**Maximum shift of a host atom and maximum gap near the Fermi level of tin vacancies**

Here we look at 13 tin vacancies. Their maximum shift of a host atom and maximum gap near the Fermi level were calculated in the unnamed plane-wave code with PBEsol, and the table below shows the results.

| crystal | crystal structure | defect | max. shift of a host atom (Å) | max. gap near the Fermi level (eV) |
|---|---|---|---|---|
| Cd3Cu2Sn3O8 | C2 | Sn vacancy (site 1 of 2), cell of 31 atoms | 1.7 | 0.3 |
| ZrPtSn2Se4S4 | – | Sn vacancy, sheet, cell of 35 atoms | 1.1 | 0.6 |
| SrSnS3 | Pnma | Sn vacancy, cell of 39 atoms | 0.9 | 0.4 |
| SnS2 | – | Sn vacancy, sheet, cell of 35 atoms | 0.8 | 0.9 |
| SnO2 | Pbca | Sn vacancy, cell of 47 atoms | 0.5 | 1.0 |
| HfSn3O8 | C222 | Sn vacancy (site 2 of 2), cell of 35 atoms | 0.4 | 2.2 |
| Si3Sn9O16 | C222 | Sn vacancy (site 2 of 3), cell of 27 atoms | 0.4 | 1.5 |
| Ge3Sn3Te5S | P1 | Sn vacancy (next to 6 Te), cell of 23 atoms | 0.4 | 0.4 |
| SnSb2Te4 | – | Sn vacancy, sheet, cell of 27 atoms | 0.4 | 0.5 |
| Li2SnN2 | P-3m1 | Sn vacancy, cell of 44 atoms | 0.3 | 1.6 |
| GeSnO4 | P2/c | Sn vacancy, cell of 23 atoms | 0.2 | 1.3 |
| GeSn4Te5 | R-3m | Sn vacancy (site 2 of 2), cell of 29 atoms | 0.2 | 0.2 |
| SiGe3Sn2N8 | R3m | Sn vacancy (6-fold site), cell of 27 atoms | 0.1 | 0.6 |

The maximum gap near the Fermi level and the maximum shift of a host atom do not appear to be related in any clear way for these crystals. If we split the table into the 4 crystals that contain germanium and the remaining ones, the mean maximum shift of a host atom is 0.2 Å for the first group and 0.7 Å for the second.